**Crystals of space group P4/mmm that contain platinum: elastic constant C13 and formation energy**

We tabulate the elastic constant C13 and formation energy for 14 crystals of space group P4/mmm that contain platinum. Every entry was calculated. The method is MACE-MPA-0, and the program is MACE.

```
crystal,C13 (GPa),formation energy (eV/atom)
LiPt4Bi2P,24,-0.241
CoPtSi4,142,-0.444
ScPtSn2,75,-0.568
Fe6CoPt5,181,-0.192
Mg2AgPt,70,-0.568
MnNi6Pt,156,-0.078
Mn6PtRuN2,90,-0.303
Fe9Ni2Pt,183,-0.006
YPtSn2,71,-0.623
FeNi6Pt,171,-0.069
Sc2PtIr,137,-1.133
Al5PtW2,125,-0.152
Fe5CoNiPt,165,-0.027
Fe6AuPt,144,0.033
```

Fe6AuPt has the highest formation energy in the table, at 0.033 eV/atom. Sc2PtIr has the lowest, at -1.133 eV/atom. The formation energy mostly grows with the elastic constant C13. A few crystals may break this pattern. Compare Sc2PtIr with LiPt4Bi2P. The elastic constant C13 is higher for Sc2PtIr, at 137 GPa against 24 GPa. The formation energy of Sc2PtIr, -1.133 eV/atom, is nevertheless lower than that of LiPt4Bi2P, -0.241 eV/atom. Compare also Fe6CoPt5 with Fe6AuPt. The elastic constant C13 is higher for Fe6CoPt5, at 181 GPa against 144 GPa. The formation energy does not follow. For Fe6CoPt5 it is -0.192 eV/atom, and for Fe6AuPt it is 0.033 eV/atom, so it is lower for Fe6CoPt5. The elastic constant C13 hardly differs between CoPtSi4 and Fe6AuPt. It is 142 GPa and 144 GPa. The formation energy is clearly different, at -0.444 eV/atom and 0.033 eV/atom. The mean formation energy is -0.052 eV/atom for the 5 crystals that contain iron. It is -0.457 eV/atom for the others.

Calculations of this kind do not show whether all of these crystals can be made. Some exist only on paper.